Computed formation energy, density and lattice parameter a of crystals of space group P31m that contain nitrogen

We report the formation energy, density and lattice parameter a of 11 crystals of space group P31m that contain nitrogen. All values were obtained from LDA calculations performed with Quantum ESPRESSO.

```
crystal     formation energy (eV/atom)  density (g/cm³)  a (Å)
B6AsP2N3                       -0.2957             3.83  5.004
TiWN                           -1.1694            11.69  5.056
AlIn3B2N6                      -0.4013             6.12  5.350
Al5GaN6                        -1.5668             3.84  5.371
Al2GaIn3N6                     -0.7122             6.01  5.700
AlGa2In3N6                     -0.5683             6.41  5.723
Sc2AlIn3N6                     -1.0087             5.51  5.943
GaIn5N6                        -0.3039             7.06  5.960
Al6AsP2N3                      -0.7617             3.16  5.981
Ga6AsP2N3                      -0.2689             5.36  6.046
ScIn5N6                        -0.5029             6.57  6.049
```

Within this table, no clear relation between the formation energy and the lattice parameter a is apparent. Of all entries, ScIn5N6 shows the largest lattice parameter a, 6.049 Å, whereas the lattice parameter a of B6AsP2N3, 5.004 Å, is the smallest. Whether all of these crystals can actually be made is not determined by calculations of this type, and some exist only in theory.